Using SevenNet with SevenNet-0, I obtained Young's modulus and elastic constant C12 for 18 crystals of space group P3m1. These are listed in the table. The mean atomic mass is not a result of the calculations. It follows directly from the formula.

\begin{tabular}{lrrr}
\hline
crystal & mean atomic mass (u) & Young's modulus (GPa) & C12 (GPa) \\
\hline
In2SbP & 95.6 & 31 & 29.2 \\
ZnCd2HgTe4 & 125.1 & 28 & 30.3 \\
Li3LaSbP & 52.1 & 59 & 30.5 \\
Zn2HgTe2Se & 110.9 & 36 & 30.6 \\
Hg3TeS2 & 132.2 & 25 & 31.0 \\
MgHgTeSe & 107.9 & 27 & 32.3 \\
Cd8Te4SeS3 & 99.1 & 27 & 32.3 \\
Si2Ge3Sn3 & 78.8 & 38 & 37.2 \\
MgZn2Cd3Se2S4 & 64.9 & 45 & 43.1 \\
AlGa2SbP2 & 58.4 & 65 & 47.4 \\
Al2GaP3 & 36.1 & 79 & 60.8 \\
MgZn2Cd3O6 & 49.0 & 69 & 82.7 \\
GaInCuAgO4 & 52.5 & 86 & 88.7 \\
MgCoO2 & 28.8 & 84 & 101.5 \\
MgNiO2 & 28.7 & 188 & 110.1 \\
HfSi2C3 & 45.1 & 157 & 140.4 \\
Co3Pt4Sn4 & 130.2 & 24 & 144.8 \\
TaWMoP3 & 92.3 & 172 & 165.6 \\
\hline
\end{tabular}

The mean atomic mass and the Young's modulus tend to move in opposite directions: a higher mean atomic mass usually comes with a lower Young's modulus. TaWMoP3 and Li3LaSbP are an exception. TaWMoP3 has the higher mean atomic mass (92.3 u against 52.1 u). Yet its Young's modulus is higher, at 172 GPa against 59 GPa.